Here 9 crystals of space group R-3m appear with their volume per atom and band gap, each computed with PBE using GPAW 26.7.0.

```
crystal	volume per atom (Å³)	band gap (eV)
KLaBr4	36.4	3.24
K3Au3Sb2	31.7	1.11
SnBi	30.1	0.00
KSbS2	26.5	0.95
Ag2BrCl	23.5	0.74
MnCdO2	12.4	0.00
Ti5SiN8	10.6	0.38
TiVC2	9.6	0.00
Si5CN8	8.2	0.00
```

In most pairs of crystals, the one with the larger volume per atom also has the larger band gap. SnBi and Ti5SiN8 go against this tendency: SnBi has the larger volume per atom (30.1 Å³ against 10.6 Å³), yet its band gap is smaller (0.00 eV against 0.38 eV).